The work function and density of states near the Fermi level of films that contain tantalum

Below are 15 films that contain tantalum with their work function and density of states near the Fermi level. Every value comes from a PBE calculation in GPAW 26.7.0. The geometries are those obtained by relaxing each crystal with PBEsol.

| crystal | crystal structure | film | work function (eV) | DOS within 0.2 eV of the Fermi level (states/eV per atom) |
|---|---|---|---|---|
| HfTa2Pt2Si4(001) | – | 13 Å, Pt at the surface | 4.8 | 0.6 |
| TaCo3(111) | Cu3Au type | 4.1 Å | 4.7 | 1.8 |
| TaAl(110) | – | 12 Å, Al at the surface | 4.1 | 0.5 |
| Ta2Nb7(111) | – | 8 Å, Ta at the surface | 3.8 | 1.3 |
| Zr2Ta3(0001) | R-3m | 9.8 Å | 3.0 | 1.5 |
| HfTaC2(110) | P4/mmm | 4.5 Å | 3.1 | 0.3 |
| TaNi2(001) | I4/mmm | 15.6 Å | 5.0 | 0.6 |
| TaRu(11-20) | R-3m | 8.7 Å | 4.0 | 1.1 |
| Ta2VC3(110) | I4/mmm | 6.5 Å | 3.6 | 0.5 |
| TaInS2(11-20) | P-6m2 | 8.2 Å | 4.1 | 0.5 |
| TaPbSe2(11-20) | P-6m2 | 5.1 Å | 4.3 | 0.6 |
| TaW(100) | Cmmm | 6.4 Å | 4.0 | 1.5 |
| TaAs(11-20) | WC type | 11.8 Å | 4.3 | 0.4 |
| HfTaSi2(11-20) | R-3m | 3.7 Å | 4.3 | 0.5 |
| TaNb3(110) | Fm-3m | 4.6 Å | 4.4 | 1.4 |

The work function ranges from 3.0 eV for Zr2Ta3(0001) to 5.0 eV for TaNi2(001). No clear connection between the density of states near the Fermi level and the work function appears among these crystals.